## Results for crystals that contain oxygen: shear modulus, Debye temperature and mean nearest-neighbour distance

Listed here are the shear modulus, Debye temperature and mean nearest-neighbour distance of 14 crystals that contain oxygen. Each value was computed with PET-OMat-S in UPET.

<table>
<tr><th>crystal</th><th>structure</th><th>shear modulus (GPa)</th><th>elastic Debye temperature (K)</th><th>mean nearest-neighbour distance (Å)</th></tr>
<tr><td>MgCr4CoO8</td><td>F-43m</td><td>81</td><td>629.81</td><td>2.01</td></tr>
<tr><td>WMoO6</td><td>Fm-3m</td><td>118</td><td>632.35</td><td>1.91</td></tr>
<tr><td>TiAlBi2O6</td><td>R3</td><td>43</td><td>335.34</td><td>2.02</td></tr>
<tr><td>GeSn3O8</td><td>P-4m2</td><td>51</td><td>419.46</td><td>2.01</td></tr>
<tr><td>WMoO6</td><td>P6/mmm</td><td>106</td><td>606.10</td><td>1.92</td></tr>
<tr><td>MnGeO3</td><td>R3c</td><td>90</td><td>609.43</td><td>1.94</td></tr>
<tr><td>LaZnFeO4</td><td>R3m</td><td>43</td><td>387.88</td><td>2.03</td></tr>
<tr><td>Ir3RuO8</td><td>Cmmm</td><td>101</td><td>472.90</td><td>1.97</td></tr>
<tr><td>BaTaO3</td><td>cubic perovskite</td><td>83</td><td>426.97</td><td>2.23</td></tr>
<tr><td>CaZn2CdO4</td><td>Amm2</td><td>21</td><td>285.42</td><td>2.06</td></tr>
<tr><td>MgZnO2</td><td>P4/nmm</td><td>84</td><td>625.23</td><td>2.13</td></tr>
<tr><td>TaFeO4</td><td>Cmcm</td><td>44</td><td>371.81</td><td>1.88</td></tr>
<tr><td>CdCo2O3</td><td>P3m1</td><td>24</td><td>292.66</td><td>2.01</td></tr>
<tr><td>Li2NbSbO6</td><td>R-3</td><td>92</td><td>641.53</td><td>1.99</td></tr>
</table>

The shear modulus and the Debye temperature tend to go together. A higher shear modulus usually comes with a higher Debye temperature. Not every pair fits. For Ir3RuO8 the shear modulus is 101 GPa, for MgCr4CoO8 it is 81 GPa, so Ir3RuO8 has the higher shear modulus. Its Debye temperature, 472.90 K, is still lower than that of MgCr4CoO8, 629.81 K. WMoO6 (P6/mmm) against MgZnO2 is a further exception. For WMoO6 (P6/mmm) the shear modulus is 106 GPa, for MgZnO2 it is 84 GPa, so WMoO6 (P6/mmm) has the higher shear modulus. The Debye temperature of WMoO6 (P6/mmm) is 606.10 K, which is lower than 625.23 K.